**Results for gold-doped crystals: density of states near the Fermi level and substitution energy**

For 12 gold-doped crystals I computed the density of states near the Fermi level and substitution energy with PBE in Quantum ESPRESSO. The table gives the results.

<table>
<tr><th>crystal</th><th>crystal structure</th><th>defect</th><th>DOS within 0.4 eV of the Fermi level (states/eV per atom)</th><th>substitution energy (eV)</th></tr>
<tr><td>Al3Pd2</td><td>P-3m1</td><td>Au-doped, cell of 30 atoms</td><td>0.24</td><td>0.8</td></tr>
<tr><td>PtSb</td><td>NiAs type</td><td>Au-doped, cell of 32 atoms</td><td>0.49</td><td>0.8</td></tr>
<tr><td>BaPtSi</td><td>P2_13</td><td>Au-doped, cell of 24 atoms</td><td>0.27</td><td>0.9</td></tr>
<tr><td>Fe7Co</td><td>Im-3m</td><td>Au-doped, cell of 32 atoms</td><td>0.74</td><td>0.9</td></tr>
<tr><td>Sr2GaIn2Pb</td><td>P3m1</td><td>Au-doped, cell of 24 atoms</td><td>0.36</td><td>-1.0</td></tr>
<tr><td>NiPt4Si5</td><td>P3m1</td><td>Au-doped, cell of 30 atoms</td><td>0.35</td><td>1.2</td></tr>
<tr><td>MgAg</td><td>P4/mmm</td><td>Au-doped, +1.5% biaxial strain in the (001) plane, cell of 32 atoms</td><td>0.32</td><td>-0.8</td></tr>
<tr><td>Ta</td><td>bcc</td><td>Au-doped, cell of 32 atoms</td><td>1.18</td><td>-0.3</td></tr>
<tr><td>RuMo</td><td>WC type</td><td>Au-doped, cell of 36 atoms</td><td>0.90</td><td>0.3</td></tr>
<tr><td>PtIr3</td><td>Cmmm</td><td>Au-doped, cell of 32 atoms</td><td>1.23</td><td>1.1</td></tr>
<tr><td>ZnAg2</td><td>I4/mmm</td><td>Au-doped, cell of 27 atoms</td><td>0.27</td><td>-0.1</td></tr>
<tr><td>PdSe</td><td>NiAs type</td><td>Au-doped, cell of 36 atoms</td><td>0.56</td><td>0.8</td></tr>
</table>

I find no clear link between the density of states near the Fermi level and the substitution energy in this set.

The defects are neutral, and their energies refer to atoms exchanged with the pure elements.